## Elastic constant C11 and mean nearest-neighbour distance for a set of crystals of space group I-4m2

The table below gives calculated values of the elastic constant C11 and mean nearest-neighbour distance for 9 crystals of space group I-4m2. All calculations used MACE-MPA-0 as implemented in MACE 0.3.16.

| crystal | C11 (GPa) | mean nearest-neighbour distance (Å) |
|---|---|---|
| AlGa2N3 | 328.91 | 1.935 |
| LaGdSi4 | 112.45 | 2.612 |
| ZrHfTiSiO8 | 338.50 | 1.800 |
| Ge3SnPb2 | 55.67 | 2.710 |
| ZrCoMoSi2 | 196.77 | 2.478 |
| NbAl2Ir | 218.28 | 2.739 |
| ErNiCuSi2 | 202.34 | 2.484 |
| ErFeNiSi2 | 231.19 | 2.434 |
| ZrHfGe2O8 | 329.75 | 1.826 |

Of all entries, NbAl2Ir has the largest mean nearest-neighbour distance (2.739 Å) and ZrHfTiSiO8 the smallest (1.800 Å). There is a clear tendency for the mean nearest-neighbour distance to be smaller in crystals whose elastic constant C11 is higher. Exceptions do occur. NbAl2Ir has a higher elastic constant C11 than LaGdSi4 (218.28 GPa against 112.45 GPa), yet its mean nearest-neighbour distance is larger (2.739 Å against 2.612 Å).